Crystals of space group P2/m that contain phosphorus: calculated lattice parameter a, formation energy, Young's modulus and bulk modulus

For 6 crystals of space group P2/m that contain phosphorus, the lattice parameter a, formation energy, Young's modulus and bulk modulus were calculated with PET-OMat-S in UPET. The results are given in the following table.

\begin{tabular}{lrrrr}
\hline
crystal & a (Å) & formation energy (eV/atom) & Young's modulus (GPa) & bulk modulus (GPa) \\
\hline
FeNiP4 & 4.9018 & -0.46 & 244.40 & 151.7 \\
Nb6P5C & 6.2251 & -0.61 & 180.47 & 168.6 \\
TaNb2P3 & 6.2271 & -0.55 & 174.75 & 163.2 \\
NaScZn4P4 & 6.5655 & -0.54 & 108.32 & 69.0 \\
BaCaMg4P4 & 7.3242 & -0.94 & 90.11 & 52.9 \\
LuScBiP & 6.8493 & -1.07 & 62.60 & 71.6 \\
\hline
\end{tabular}

At 7.3242 Å, the lattice parameter a of BaCaMg4P4 is the largest in this set. That of FeNiP4, at 4.9018 Å, is the smallest. The data indicate that Young's modulus and lattice parameter a tend to move in opposite directions. A higher Young's modulus is mostly accompanied by a smaller lattice parameter a. This does not hold for BaCaMg4P4 and LuScBiP. The Young's modulus is 90.11 GPa for BaCaMg4P4 and 62.60 GPa for LuScBiP, whereas the lattice parameter a is 7.3242 Å for BaCaMg4P4 and 6.8493 Å for LuScBiP, so that the lattice parameter a of BaCaMg4P4 is larger.